**Films with (0001) faces: ionisation energy and band gap**

Here we have 14 films with (0001) faces, and for each one the ionisation energy and band gap were calculated with HSEsol, using VASP. The starting point is a set of structures relaxed with PBEsol, a different method from the one behind these results.

```
crystal,crystal structure,film,ionisation energy (eV),band gap (eV)
SiO2(0001),P3_121,10.9 Å,9.65,5.3
SnO2(0001),P3_221,10.4 Å,8.63,3.3
Mg2Pt3O8(0001),R-3m,14.5 Å,8.18,3.0
Al2O3(0001),R-3c,10.8 Å,7.92,6.5
Lu2O3(0001),P-3m1,11.4 Å,7.73,5.3
MgGeO3(0001),R-3,13.8 Å,7.14,5.5
Gd2O3(0001),–,"12 Å, O at the surface",7.08,5.2
Sn3N4(0001),P6_3/m,3.4 Å,6.93,2.3
Ge3N4(0001),–,"8 Å, N at the surface",6.82,1.9
Ge15As2N18(0001),–,"8 Å, As at the surface",6.41,2.0
Ge15Sb2N18(0001),–,"8 Å, Sb at the surface",5.72,1.3
Te(0001),P3_121,11.9 Å,5.50,0.4
Ge(0001),P6_3/mmc,"6.6 Å, H-capped",5.03,1.4
SrCd2As2(0001),P-3m1,14.7 Å,4.57,1.0
```

The band gap and the ionisation energy go the same way on the whole, in that the larger the one, the higher the other, as a rule rather than without fail. The tendency does not hold for every pair. MgGeO3(0001) has the larger band gap (5.5 eV against 3.3 eV for SnO2(0001)), yet its ionisation energy of 7.14 eV is lower than that of SnO2(0001), at 8.63 eV. Of the crystals here, 7 contain oxygen. Their mean band gap is 4.9 eV, against 1.5 eV for the others.